The following table gives calculated Young's modulus and band gap for 7 crystals of space group P3m1. The calculations used LDA and were carried out in VASP.

| crystal | Young's modulus (GPa) | band gap (eV) |
|---|---|---|
| YScAlN3 | 326.11 | 0.150 |
| GaBSb2 | 111.70 | 0.000 |
| YInN2 | 91.22 | 0.547 |
| Mg3Te2Se | 35.36 | 1.796 |
| CaZnO2 | 63.04 | 1.639 |
| Ni2PdPtSi2 | 140.40 | 0.000 |
| Zn2CdTe3 | 55.82 | 0.838 |

Sorting by Young's modulus and by band gap gives broadly opposite orders, since crystals with a higher Young's modulus tend to have a smaller band gap. A counterexample: YScAlN3 (Young's modulus 326.11 GPa, band gap 0.150 eV) and GaBSb2 (Young's modulus 111.70 GPa, band gap 0.000 eV). The Young's modulus of YScAlN3 is higher, yet its band gap is larger.